For 8 crystals that contain neodymium, the density, mean nearest-neighbour distance and net spin moment per atom were calculated with LDA, using VASP, and are collected in the table that follows.

| crystal | density (g/cm³) | mean nearest-neighbour distance (Å) | net moment per atom (μB) |
|---|---|---|---|
| NdAlGe (I4_1md) | 6.394 | 2.6705 | 1.2 |
| Nd2CuO4 (I4/mmm) | 8.014 | 2.1282 | 0.8 |
| NdZnSbO (P4/nmm) | 7.535 | 2.4855 | 0.8 |
| NdFeAsO (P4/nmm) | 8.085 | 2.2668 | 0.7 |
| LaNdO3 (P3m1) | 7.404 | 2.3460 | 0.6 |
| NdB4C2 (P4/mmm) | 5.662 | 1.7402 | 0.5 |
| LaNdH6 (R-3m) | 6.238 | 2.2752 | 0.4 |
| LaNdB8C4 (I4/mmm) | 5.511 | 1.7481 | 0.2 |

A general tendency may be observed here: the higher the density, the larger, as a rule, the net spin moment per atom. Consider, as a counterexample, NdFeAsO and NdAlGe. The density is 8.085 g/cm³ for NdFeAsO and 6.394 g/cm³ for NdAlGe, whereas the net spin moment per atom is 0.7 μB and 1.2 μB, so the net spin moment per atom of NdFeAsO is smaller despite its higher density. The net spin moment per atom ranges from 0.2 μB for LaNdB8C4 to 1.2 μB for NdAlGe.